Effective electron mass and density of crystals that contain silver

Here we look at 8 crystals that contain silver. For each one, LDA calculations in GPAW gave the effective electron mass and density shown in the table.

```json
[
  {"crystal": "LaAgO2 (R-3m)", "electron mass (mₑ)": 0.6, "density (g/cm³)": 6.28},
  {"crystal": "Ag2HgI4 (P-42m)", "electron mass (mₑ)": 0.2, "density (g/cm³)": 6.39},
  {"crystal": "NaAg2SbS4 (I-42m)", "electron mass (mₑ)": 0.1, "density (g/cm³)": 4.30},
  {"crystal": "LiAl2AgSe4 (I-4)", "electron mass (mₑ)": 0.2, "density (g/cm³)": 4.43},
  {"crystal": "NaAg2PS4 (P-42_1m)", "electron mass (mₑ)": 0.2, "density (g/cm³)": 3.89},
  {"crystal": "YAgTe2 (I-42d)", "electron mass (mₑ)": 1.0, "density (g/cm³)": 5.50},
  {"crystal": "AlGaAg2Te4 (I-4)", "electron mass (mₑ)": 0.1, "density (g/cm³)": 5.94},
  {"crystal": "NaAg2PS4 (P-42c)", "electron mass (mₑ)": 0.2, "density (g/cm³)": 3.94}
]
```

- The density ranges from 3.89 g/cm³ for NaAg2PS4 (P-42_1m) up to 6.39 g/cm³ for Ag2HgI4.
- Knowing the effective electron mass of a crystal here tells you little about its density.
- Averaged over the 3 crystals that contain sulfur, the density is 4.04 g/cm³. The remaining crystals average 5.71 g/cm³.